### Calculated elastic constant C11 and volume per atom of crystals that contain fluorine

Each row of the table is one of 8 crystals that contain fluorine, with its elastic constant C11 and volume per atom as obtained from PBEsol calculations in Quantum ESPRESSO.

| crystal | C11 (GPa) | volume per atom (Å³) |
|---|---|---|
| KMgF3 (cubic perovskite) | 139.3 | 12.68 |
| K2PdF6 (Fm-3m) | 33.2 | 15.56 |
| NaSbF6 (Fm-3m) | 52.7 | 18.70 |
| K3SF (Pm-3m) | 62.4 | 24.81 |
| MgF2 (P6_3/mmc) | 94.4 | 13.09 |
| SrZnAsF (P4/nmm) | 135.4 | 18.62 |
| CaTlF3 (cubic perovskite) | 118.3 | 17.29 |
| LiGaF4 (P-43m) | 48.4 | 12.60 |

At 139.3 GPa, the elastic constant C11 of KMgF3 is the highest in this set, while K2PdF6 has the lowest elastic constant C11, 33.2 GPa. Knowing the volume per atom of a crystal in this set says little about its elastic constant C11.